The table below lists the elastic constant C13, elastic constant C12 and elastic constant C33 of 10 crystals of three elements. I calculated all values with vdW-DF in SIESTA.

| crystal | C13 (GPa) | C12 (GPa) | C33 (GPa) |
|---|---|---|---|
| HfTaC2 (P-4m2) | 148 | 120 | 263 |
| HfNbC2 (P4/mmm) | 108 | 154 | 562 |
| ZrNbC2 (P4/mmm) | 103 | 150 | 545 |
| LiTaO3 (R3c) | 69 | 55 | 237 |
| ZnSiN2 (R3m) | 66 | 100 | 316 |
| Al2PN (P3m1) | 50 | 62 | 238 |
| LaNiAg (P-6m2) | 45 | 95 | 74 |
| LaZnAg (P-6m2) | 38 | 43 | 50 |
| NaReO4 (I4_1/amd) | 31 | 8 | 48 |
| LiLaAg (P-6m2) | 30 | 34 | 40 |

Crystals with a higher elastic constant C12 mostly turn out to have a higher elastic constant C33 as well. HfTaC2 and ZnSiN2 break the pattern. With 120 GPa, HfTaC2 has the higher elastic constant C12 (against 100 GPa for ZnSiN2), while its elastic constant C33 of 263 GPa is lower than the 316 GPa of ZnSiN2.